# A table of change in volume per atom and maximum gap near the Fermi level for point defects in crystals that contain tungsten

For 7 point defects in crystals that contain tungsten, the change in volume per atom and maximum gap near the Fermi level were calculated with r2SCAN in VASP, and the results are collected below.

```
crystal   crystal structure                      defect  change in volume (%)  max. gap near the Fermi level (eV)
BaWO4                I4_1/a  Cl-doped, cell of 24 atoms                  3.25                                2.93
Lu6WO12                 R-3                     4.17% S                  2.92                                2.50
WO3                  P4/nmm                      25% Nb                  1.87                                1.44
W3MoO12                Pmm2  Nb-doped, cell of 32 atoms                  1.15                                0.96
MgWO4                  P2/c  Te-doped, cell of 24 atoms                  0.03                                3.46
K2WO4                  C2/m  Mo-doped, cell of 28 atoms                 -0.32                                4.91
Ba2ZnWO6              Fm-3m   V-doped, cell of 40 atoms                 -1.23                                2.35
```

For these crystals, there is no evident connection between the change in volume per atom and the maximum gap near the Fermi level. Among these crystals, V-doped Ba2ZnWO6 has the smallest change in volume per atom, -1.23 %, and Cl-doped BaWO4 the largest, 3.25 %.